**Crystals of space group R3c compared by band gap, volume per atom, density and shortest interatomic distance**

Collected here are 10 crystals of space group R3c together with their band gap, volume per atom, density and shortest interatomic distance, as calculated in the unnamed code with PBEsol.

| crystal | band gap (eV) | volume per atom (Å³) | density (g/cm³) | shortest distance (Å) |
|---|---|---|---|---|
| LiOsO3 | 0.00 | 9.65 | 8.4 | 1.926 |
| LiTaO3 | 3.80 | 10.49 | 7.5 | 1.916 |
| LiNbO3 | 3.51 | 10.52 | 4.7 | 1.882 |
| AlBiO3 | 2.84 | 11.01 | 8.6 | 1.881 |
| ZnSnO3 | 1.25 | 11.27 | 6.8 | 1.993 |
| YTaN3 | 0.00 | 12.60 | 8.2 | 1.999 |
| LaWN3 | 0.99 | 12.64 | 9.6 | 1.897 |
| LaMoN3 | 1.07 | 12.70 | 7.2 | 1.862 |
| PbZrO3 | 2.95 | 14.22 | 8.1 | 2.042 |
| SnTeO3 | 2.18 | 15.62 | 6.3 | 1.945 |

For these crystals, there is no evident connection between the volume per atom and the shortest interatomic distance.